Calculated Young's modulus, elastic constant C33, elastic constant C13 and elastic constant C11: crystals that contain oxygen

What the table holds is the Young's modulus, elastic constant C33, elastic constant C13 and elastic constant C11 of 10 crystals that contain oxygen, and every value comes from a MACE-MPA-0 calculation run in MACE.

| crystal | structure | Young's modulus (GPa) | C33 (GPa) | C13 (GPa) | C11 (GPa) |
|---|---|---|---|---|---|
| HfVO4 | R-3m | 240.3 | 330 | 213.99 | 390.6 |
| SrHf2PbO6 | P4/mmm | 229.7 | 320 | 89.64 | 324.8 |
| GaIn3Cu4O8 | P-3m1 | 96.4 | 310 | 83.51 | 156.5 |
| Mg4GeSnO8 | P3m1 | 102.1 | 286 | 56.32 | 140.9 |
| Mg4HfGeO8 | P3m1 | 90.4 | 276 | 55.34 | 139.9 |
| TaAlPb2O6 | P4/mmm | 242.5 | 249 | 115.58 | 304.3 |
| Ba3ZrPb2O9 | P4/mmm | 156.1 | 215 | 63.09 | 212.1 |
| Ba2LaSbO6 | R-3 | 115.1 | 168 | 81.32 | 178.3 |
| LiNbO3 | R-3 | 81.4 | 128 | 20.67 | 170.3 |
| NaAgO | R3m | 37.0 | 55 | 45.26 | 75.1 |

Of all the crystals here, TaAlPb2O6 gives the highest Young's modulus, 242.5 GPa, and NaAgO the lowest Young's modulus, 37.0 GPa. There's a trend here: go to a higher Young's modulus and the elastic constant C13 tends to be higher too. Not every pair fits. With 156.1 GPa, Ba3ZrPb2O9 has a higher Young's modulus than GaIn3Cu4O8 (96.4 GPa), and still its elastic constant C13 of 63.09 GPa is lower than that of GaIn3Cu4O8, 83.51 GPa. A pair worth pointing out is HfVO4 and TaAlPb2O6, whose Young's modulus is nearly equal at 240.3 GPa and 242.5 GPa while their elastic constant C13 clearly isn't, at 213.99 GPa and 115.58 GPa.